Table of Debye temperature, lattice parameter a, Poisson's ratio and shear modulus for crystals of space group P2

For 10 crystals of space group P2, the Debye temperature, lattice parameter a, Poisson's ratio and shear modulus were calculated with SevenNet-l3i5 using SevenNet. The results are given in the table below.

| crystal | elastic Debye temperature (K) | a (Å) | Poisson's ratio | shear modulus (GPa) |
|---|---|---|---|---|
| LuYTa2O8 | 338.02 | 5.10 | 0.2512 | 47 |
| SiGe2SnO8 | 673.48 | 4.42 | 0.2792 | 112 |
| SiGeSnPbO8 | 487.35 | 4.54 | 0.3176 | 74 |
| ScTa2AlO8 | 494.92 | 4.69 | 0.3244 | 77 |
| ZrHfSiGeO8 | 548.52 | 4.84 | 0.3278 | 85 |
| Sc2TaNbO8 | 490.08 | 4.85 | 0.3323 | 64 |
| SiSnPb2O8 | 380.43 | 4.80 | 0.3371 | 54 |
| TiSiO4 | 370.84 | 5.97 | 0.3621 | 18 |
| ZrHfCoNi3Si4 | 383.26 | 5.30 | 0.3674 | 56 |
| ZrHfTiNbO8 | 343.86 | 5.63 | 0.4086 | 32 |

The Debye temperature tended to be higher where the shear modulus was higher, with some exceptions. The trend was broken by LuYTa2O8 and TiSiO4: although the shear modulus was higher for LuYTa2O8 (47 GPa) than for TiSiO4 (18 GPa), the Debye temperature of LuYTa2O8 was lower, at 338.02 K against 370.84 K. Among these crystals, the Debye temperature reached its maximum of 673.48 K for SiGe2SnO8 and its minimum of 338.02 K for LuYTa2O8.